## Density and mean nearest-neighbour distance for a set of crystals that contain aluminium: calculated values

Listed below are 10 crystals that contain aluminium together with their density and mean nearest-neighbour distance. Each value is the result of a PBEsol calculation performed in ABINIT.

```
crystal	density (g/cm³)	mean nearest-neighbour distance (Å)
LiAlH4 (P-43m)	0.976	1.6661
Al3GaP4 (Cm)	2.786	2.3651
AlP (rock salt)	3.010	2.5193
AlGa2InSbP3 (Pm)	4.389	2.4249
Al2Ga2SbAs3 (P3m1)	4.624	2.4806
AlIn3Sb3As (R3m)	5.354	2.6375
YAl2InO6 (R32)	5.878	1.9433
BaHfAl2O6 (P4/mmm)	7.485	1.9897
AlRh (NiAs type)	7.833	2.5609
LuAlO3 (Imma)	8.407	1.9428
```

The density ranges from 0.976 g/cm³ for LiAlH4 to 8.407 g/cm³ for LuAlO3. No clear relation between the mean nearest-neighbour distance and the density can be seen in this table. Dividing the table into the 3 crystals that contain oxygen and the remainder gives mean densities of 7.257 g/cm³ and 4.139 g/cm³, respectively.